This table gives volumes per atom for 8 crystals of space group P3m1. None of these values are measured. They come from LDA calculations carried out in VASP. No calculation was needed for the mean atomic mass, since it follows from the formula.

```
crystal    volume per atom (Å³)  mean atomic mass (u)
MoSi3C4                  10.766                  28.5
ReWMoO9                  13.391                  50.8
BaAlGeH                  20.172                  59.5
Al3B3Sb5P                21.497                  62.8
TaNbMo2C2                12.792                  81.6
Hf2TeSeS2                23.054                 104.6
HgCdSe2                  27.776                 117.7
Hg6SeS5                  25.377                 120.2
```

The volume per atom ranges from 10.766 Å³ for MoSi3C4 to 27.776 Å³ for HgCdSe2. The volume per atom and the mean atomic mass tend to go together in this table: a larger volume per atom usually comes with a higher mean atomic mass. BaAlGeH and TaNbMo2C2 go against this trend. BaAlGeH has the larger volume per atom of the two (20.172 Å³ against 12.792 Å³), yet its mean atomic mass (59.5 u) is lower than that of TaNbMo2C2 (81.6 u). Averaged over the 3 crystals that contain molybdenum, the volume per atom is 12.316 Å³. For the remaining crystals the mean is 23.575 Å³.

LDA usually gives volumes slightly smaller than measured, and so densities slightly too high.